**Mean nearest-neighbour distance, band gap and density across crystals that contain calcium**

We calculated the mean nearest-neighbour distance, band gap and density of 15 crystals that contain calcium with TM, using VASP, and collect the values below.

| crystal | structure | mean nearest-neighbour distance (Å) | band gap (eV) | density (g/cm³) |
|---|---|---|---|---|
| CaGeO3 | R-3 | 1.9746 | 3.9 | 4.546 |
| CaTiO3 | R-3 | 1.9803 | 3.7 | 3.690 |
| CaReF6 | R-3m | 2.0396 | 1.8 | 5.636 |
| CaSnO3 | R-3 | 2.1132 | 3.1 | 5.077 |
| Ca2ZrTiO6 | P4/mmm | 2.1211 | 1.8 | 4.073 |
| Ca4H7F | P-43m | 2.3354 | 1.1 | 1.972 |
| CaHF | half-Heusler | 2.3490 | 4.6 | 2.500 |
| CaCo2Ge2 | I4/mmm | 2.4638 | 0.0 | 6.430 |
| CaNi2Ge2 | I4/mmm | 2.4961 | 0.0 | 6.274 |
| CaCu2Ge2 | I4/mmm | 2.5596 | 0.0 | 6.173 |
| CaMg3Se4 | Cm | 2.5829 | 2.7 | 3.191 |
| CaAg2Ge2 | I4/mmm | 2.6530 | 0.0 | 6.719 |
| CaZn5Te6 | P-31m | 2.8491 | 0.0 | 6.471 |
| CaZnTe2 | P-31m | 2.9808 | 0.0 | 5.422 |
| Ca3Sb2 | P-3m1 | 3.1646 | 0.4 | 3.753 |

For CaTiO3 the density is 3.690 g/cm³ and the band gap 3.7 eV. For Ca3Sb2 the values are 3.753 g/cm³ and 0.4 eV, close in the first and clearly different in the second. As the density grows, the band gap tends to fall, though not in every case. Compare CaGeO3 and Ca4H7F: the density is 4.546 g/cm³ for CaGeO3 and 1.972 g/cm³ for Ca4H7F, while the band gap is 3.9 eV and 1.1 eV. Against the tendency, the band gap of CaGeO3 is larger. The comparison of CaSnO3 with Ca3Sb2 gives one more exception. With 5.077 g/cm³, the density of CaSnO3 is higher than the 3.753 g/cm³ of Ca3Sb2, but the band gap of CaSnO3 is larger, 3.1 eV against 0.4 eV.